The table lists the formation energy and volume per atom of 6 crystals that contain silicon, all calculated with PBEsol in CP2K.

```
crystal      structure  formation energy (eV/atom)  volume per atom (Å³)
Ni3IrSi4            Cc                       -0.60                12.575
CoRuSi2         P4/mmm                       -0.54                11.483
Li6SiTe           Pmmm                       -0.32                24.704
HfSiC2            P3m1                       -0.10                12.883
SiSn3             P3m1                        0.15                32.276
Hf2Si3Ge3C2        R3m                        0.21                17.508
```

In most pairs of crystals, the one with the larger volume per atom also has the higher formation energy. Ni3IrSi4 and CoRuSi2 go against this tendency. Ni3IrSi4 has the larger volume per atom (12.575 Å³ against 11.483 Å³), yet its formation energy, -0.60 eV/atom, is lower than that of CoRuSi2, -0.54 eV/atom. The volume per atom is largest for SiSn3 at 32.276 Å³ and smallest for CoRuSi2 at 11.483 Å³.